Films with (11-20) faces that contain selenium: calculated mean nearest-neighbour distance and surface energy

Listed are 11 films with (11-20) faces that contain selenium with their mean nearest-neighbour distance and surface energy, as calculated by PET-OMAD-S in UPET.

| crystal | crystal structure | film | mean nearest-neighbour distance (Å) | surface energy (J/m²) |
|---|---|---|---|---|
| Pb2TeSe(11-20) | R-3m | 8.9 Å | 2.91 | 0.32 |
| ZnHgTeSe(11-20) | P3m1 | 8.5 Å | 2.52 | 0.08 |
| Cd2SeS(11-20) | P3m1 | 8.4 Å | 2.51 | 0.32 |
| ZnCdTeSe(11-20) | R3m | 6.5 Å | 2.50 | 0.34 |
| Zn3Te2Se(11-20) | P3m1 | 8.5 Å | 2.50 | 0.30 |
| PdSe(11-20) | NiAs type | 3.9 Å | 2.47 | 0.58 |
| MgZnSe2(11-20) | P3m1 | 6.1 Å | 2.43 | 0.40 |
| Zn4CdSe5(11-20) | R3m | 4.0 Å | 2.39 | 0.30 |
| Mg2Zn2SeS3(11-20) | P3m1 | 5.9 Å | 2.33 | 0.52 |
| MgZn2SeS2(11-20) | P3m1 | 7.9 Å | 2.32 | 0.42 |
| Y2SeO2(11-20) | P-3m1 | 7.7 Å | 2.30 | 1.12 |

On the whole, the surface energy is lower where the mean nearest-neighbour distance is larger, although the tendency is not strict. An exception is seen for ZnCdTeSe(11-20) and Zn4CdSe5(11-20): ZnCdTeSe(11-20) has the larger mean nearest-neighbour distance of the two (2.50 Å against 2.39 Å), yet its surface energy is higher (0.34 J/m² against 0.30 J/m²). Although the mean nearest-neighbour distance is almost equal for MgZn2SeS2(11-20) and Y2SeO2(11-20) (2.32 Å against 2.30 Å), the surface energy differs clearly, at 0.42 J/m² and 1.12 J/m².